Below are the effective electron mass and formation energy of 10 crystals of space group P-4m2. They were calculated with CP2K 2026.2, using PBE. The mean atomic mass required no calculation. It was determined from the formula of each crystal.

```
crystal         electron mass (mₑ)  mean atomic mass (u)  formation energy (eV/atom)
Ba3Na2SrLi2H12                0.39                    29                     -0.4376
Cs2Ge2Br3Cl3                  0.17                    76                     -1.3027
CaZn5O6                       0.20                    39                     -1.6080
RbMgScN2                      0.38                    37                     -0.7698
Zr2HfSiO8                     0.40                    43                     -2.9581
RbScZnN2                      0.28                    45                     -0.6090
Cs2Sn2Br3Cl3                  0.17                    85                     -1.4105
Al3GaSb2P2                    0.13                    57                     -0.3486
BaNa2Sr3Li2H12                0.40                    24                     -0.4063
Cs2Pb2Br3Cl3                  0.24                   103                     -1.5018
```

The 3 crystals that contain chlorine had a mean effective electron mass of 0.19 mₑ, the others one of 0.31 mₑ. A higher mean atomic mass generally went together with a smaller effective electron mass. Against this tendency, the effective electron mass of Cs2Pb2Br3Cl3 (0.24 mₑ) was larger than that of Al3GaSb2P2 (0.13 mₑ), even though its mean atomic mass was higher (103 u against 57 u). The comparison of Zr2HfSiO8 with RbMgScN2 gave another exception. Zr2HfSiO8 had the higher mean atomic mass, at 43 u against 37 u, and yet its effective electron mass was larger, at 0.40 mₑ against 0.38 mₑ.